A table of 8 tin-doped crystals is given below, with the substitution energy and distance to the site's neighbours of each. These quantities were computed with PBEsol, and VASP was used for the calculations.

| crystal | crystal structure | defect | substitution energy (eV) | mean distance to neighbours (Å) |
|---|---|---|---|---|
| Al3In | I4/mmm | Sn-doped, cell of 32 atoms | 0.31 | 3.072 |
| In3SbP2 | P3m1 | Sn-doped, cell of 24 atoms | 0.44 | 2.748 |
| Rh | fcc | Sn-doped, cell of 27 atoms | −0.59 | 2.713 |
| AlInAs2 | P-4m2 | Sn-doped, cell of 32 atoms | 1.73 | 2.672 |
| Al3GaBiAs3 | R3m | Sn-doped, cell of 32 atoms | 1.07 | 2.665 |
| Al3SbAs2 | P3m1 | Sn-doped, cell of 24 atoms | 0.89 | 2.615 |
| ZrHfCN | R3m | Sn-doped, cell of 28 atoms | 5.79 | 2.322 |
| ZrTi2N3 | I4/mmm | Sn-doped, cell of 30 atoms | 6.14 | 2.206 |

When the crystals are compared in pairs, the one with the higher substitution energy usually has the smaller distance to the site's neighbours. Not all crystals follow the trend, as Sn-doped AlInAs2 and Sn-doped Al3SbAs2 show. The substitution energy is higher for Sn-doped AlInAs2 (1.73 eV versus 0.89 eV), but the distance to the site's neighbours of Sn-doped AlInAs2, 2.672 Å, is larger than that of Sn-doped Al3SbAs2, 2.615 Å. The lowest substitution energy in this set, −0.59 eV, belongs to Sn-doped Rh, and the highest substitution energy, 6.14 eV, belongs to Sn-doped ZrTi2N3. The defects are neutral, and their energies are given for atoms exchanged with the pure elements.